Maximum shift of a host atom and maximum gap near the Fermi level of copper interstitials in crystals that contain silicon

For 8 copper interstitials in crystals that contain silicon, the maximum shift of a host atom and maximum gap near the Fermi level were computed at the r2SCAN level with VASP. The results are collected in the table.

| crystal | crystal structure | defect | max. shift of a host atom (Å) | max. gap near the Fermi level (eV) |
|---|---|---|---|---|
| Si3GeO8 | C2 | Cu interstitial, cell of 25 atoms | 0.867 | 1.9 |
| SiGe5N8 | Pm | Cu interstitial, cell of 29 atoms | 0.412 | 2.0 |
| Si4SnC5 | R3m | Cu interstitial, cell of 41 atoms | 0.124 | 1.3 |
| Si5GeC6 | P3m1 | Cu interstitial, cell of 49 atoms | 0.118 | 2.2 |
| SiC | P6_3mc | Cu interstitial, cell of 33 atoms | 0.111 | 2.4 |
| Si | diamond | Cu interstitial, cell of 33 atoms | 0.062 | 0.3 |
| Si3Ge | P-4m2 | Cu interstitial, cell of 33 atoms | 0.048 | 0.3 |
| Cs2SiF6 | Fm-3m | Cu interstitial, cell of 37 atoms | 0.009 | 2.2 |

The maximum shift of a host atom and the maximum gap near the Fermi level do not appear to be related in any clear way here.